## Volume per atom and density of crystals that contain silver

Using PBEsol in SIESTA 5.4.2, we calculated the volume per atom and density of 14 crystals that contain silver, and the results are listed below. The mean atomic mass is not a calculated result. It follows directly from the formula.

| crystal | volume per atom (Å³) | density (g/cm³) | mean atomic mass (u) |
|---|---|---|---|
| RbAg3IBrCl2 (P4/mmm) | 27.0 | 5.28 | 85.8 |
| K2TaAgS4 (Fddd) | 26.8 | 3.84 | 61.9 |
| In2CuAgSe4 (I-42m) | 26.3 | 5.66 | 89.6 |
| AlAgTe2 (P-3m1) | 24.5 | 6.61 | 97.5 |
| ZnAg2SnS4 (I-42m) | 22.4 | 4.90 | 66.0 |
| Na3Ag5Se4 (P-43m) | 21.8 | 5.85 | 77.0 |
| SrAg2S2 (P-3m1) | 21.6 | 5.66 | 73.5 |
| SrCuAgGe2 (I-4m2) | 19.7 | 6.81 | 80.9 |
| AgAu (P4/mmm) | 16.9 | 14.94 | 152.4 |
| In2CuAgPd4 (Pm) | 15.7 | 10.91 | 103.3 |
| AlCu2Ag (Heusler) | 13.7 | 7.96 | 65.5 |
| Al3Ni2Ag (P4/mmm) | 13.2 | 6.41 | 51.0 |
| Li2TaAgO4 (P-6m2) | 12.8 | 5.97 | 45.8 |
| Al2Ni2Cu3Ag (Pmm2) | 12.4 | 7.86 | 58.7 |

In most cases, the crystals with a larger volume per atom show a lower density. Counterexample: AgAu, volume per atom 16.9 Å³, density 14.94 g/cm³, against Li2TaAgO4, volume per atom 12.8 Å³, density 5.97 g/cm³. The volume per atom is larger for AgAu, the density higher. AgAu is the denser of the two even though its volume per atom is larger. The reason is the atomic mass: its atoms average 152.4 u, against 45.8 u for Li2TaAgO4. Since density is mean atomic mass over volume per atom, the heavier atoms more than make up for the extra room. On average, the density is 4.80 g/cm³ for the 3 crystals that contain sulfur, and 7.66 g/cm³ for the others. The highest density in the table belongs to AgAu (14.94 g/cm³). The lowest density belongs to K2TaAgS4 (3.84 g/cm³).